Computed band gaps, crystals that contain lithium

This table gives calculated band gaps of 11 crystals that contain lithium. The calculations were done with PBE in GPAW 26.7.0. Structure relaxation had been done beforehand with PBEsol. The mean atomic mass is not a calculated result. It follows from the chemical formula.

| crystal | band gap (eV) | mean atomic mass (u) |
|---|---|---|
| LiTiPt2 (Heusler) | 0.00 | 111.24 |
| LiLaAg4Ge4 (P4mm) | 0.00 | 86.78 |
| Li4HgRh2Pb (R3m) | 0.00 | 80.17 |
| LiScTe2 (R3m) | 1.27 | 76.77 |
| Li2Ta2PbO7 (I4/mmm) | 2.27 | 57.91 |
| LiAlPI (P6_3mc) | 0.00 | 47.95 |
| Li2VSeS (Cmm2) | 0.00 | 35.17 |
| Li6Br3N (Fm-3m) | 2.30 | 29.54 |
| LiCl (rock salt) | 6.50 | 21.20 |
| Li2TiSiO5 (P4/nmm) | 3.41 | 18.87 |
| Li4GeO4 (Cmcm) | 4.36 | 18.27 |

Splitting the table by whether the crystals contain oxygen gives a mean band gap of 3.35 eV for those 3 and 1.26 eV for the others. For most crystals, the larger the band gap, the lower the mean atomic mass. The trend does not always hold. LiScTe2 has a larger band gap than Li2VSeS (1.27 eV against 0.00 eV), yet its mean atomic mass is higher: 76.77 u compared with 35.17 u.